# Crystals of space group P3m1 that contain antimony compared by isotopically pure lattice thermal conductivity at 300 K, heat capacity at 300 K and transverse speed of sound

Below are 6 crystals of space group P3m1 that contain antimony with their isotopically pure lattice thermal conductivity at 300 K, heat capacity at 300 K and transverse speed of sound, all computed at the PET-OMAD-S level using UPET.

```
crystal   lattice thermal conductivity at 300 K, single isotopes (W/(m K))  isobaric heat capacity at 300 K (J/(K·mol of atoms))  transverse speed of sound (km/s)
AlIn2Sb3                                                               9.7                                                  23.9                              2.12
InAlSb2                                                               10.7                                                  23.6                              2.09
GaAlSb2                                                               26.1                                                  23.4                              2.32
Al2GaSb3                                                              33.2                                                  23.2                              2.44
Ga3SbP2                                                               17.6                                                  22.8                              2.72
GaB2Sb3                                                               27.4                                                  21.0                              2.55
```

In this set, the transverse speed of sound is highest for Ga3SbP2 (2.72 km/s) and lowest for InAlSb2 (2.09 km/s). Broadly, a higher transverse speed of sound goes with a lower heat capacity at 300 K in this set. AlIn2Sb3 runs against this trend: its transverse speed of sound is higher than that of InAlSb2 (2.12 km/s against 2.09 km/s), yet its heat capacity at 300 K, at 23.9 J/(K·mol of atoms), is higher than the 23.6 J/(K·mol of atoms) of InAlSb2.